## Point defects in crystals that contain phosphorus: maximum atomic spin moment and gap between filled and empty levels

We report here the maximum atomic spin moment and gap between filled and empty levels of 13 point defects in crystals that contain phosphorus, as calculated at the mBJ level in VASP. Prior to these calculations, all structures were relaxed with r2SCAN.

```
crystal    crystal structure                                      defect  max. spin moment of an atom (μB)  gap between filled and empty levels (eV)
TaPO5                   C2/c                  Sn-doped, cell of 28 atoms                              0.78                                       4.1
FeP2                    Pnnm          P-on-Fe antisite, cell of 24 atoms                              0.57                                       0.0
B2PN                     R3m                 P vacancy, cell of 51 atoms                              0.41                                       1.8
AlPS4                    I-4          Al-on-P antisite, cell of 30 atoms                              0.34                                       1.1
MgSnAsP           I2_12_12_1                  Ge-doped, cell of 32 atoms                              0.33                                       0.6
MgSnP2                 I-42d                Mg vacancy, cell of 31 atoms                              0.23                                       0.0
AlInAsP                 P3m1                  Sn-doped, cell of 36 atoms                              0.23                                       0.0
B6P5N                     Cm                  Hg-doped, cell of 48 atoms                              0.22                                       0.1
LiZnPS4                  I-4                  Sn-doped, cell of 35 atoms                              0.14                                       0.0
Ba2TlPCl2              P-6m2         Tl-on-Ba antisite, cell of 24 atoms                              0.10                                       0.8
Al5InAs5P                 Cm  As vacancy (site 5 of 5), cell of 35 atoms                              0.07                                       0.4
Al2AsP                 P-4m2                As vacancy, cell of 31 atoms                              0.04                                       0.4
K4ZnP2                  R-3m                Zn vacancy, cell of 27 atoms                              0.00                                       1.5
```

Sn-doped TaPO5 shows the largest maximum atomic spin moment (0.78 μB) and the Zn vacancy in K4ZnP2 the smallest (0.00 μB). The maximum atomic spin moment gives no useful indication of the gap between filled and empty levels for the crystals listed here.